### Crystals that contain tin and their calculated minimum direct gaps

The table below contains 9 crystals that contain tin, together with their minimum direct gaps as calculated in VASP 6.6.1 with mBJ. All calculations use crystal structures that had previously been relaxed with HSE06. The mean atomic mass is not a result of the calculations, but follows directly from the formula.

```
crystal             mean atomic mass (u)  minimum direct gap (eV)
SrSnO3 (Imma)                      50.87                    3.524
SnPb3O4 (I4mm)                    100.54                    2.432
Mg2GeSnO6 (C2/m)                   33.59                    4.469
Ba3Ti2SnO9 (P-3m1)                 51.36                    3.453
SnO2 (rutile)                      50.24                    3.062
CaSn2O5 (C2/c)                     44.69                    3.385
Ba2SnO4 (I4/mmm)                   65.34                    4.390
SrSnO3 (I4/mcm)                    50.87                    3.511
Sn2Bi2O7 (Fd-3m)                   69.76                    4.214
```

Of all crystals listed, Mg2GeSnO6 has the largest minimum direct gap (4.469 eV), while SnPb3O4 has the smallest (2.432 eV). In this set of crystals, the mean atomic mass does not follow the minimum direct gap in any recognizable way. Although the minimum direct gap of Mg2GeSnO6 (4.469 eV) is close to that of Ba2SnO4 (4.390 eV), their mean atomic mass differs clearly: 33.59 u against 65.34 u.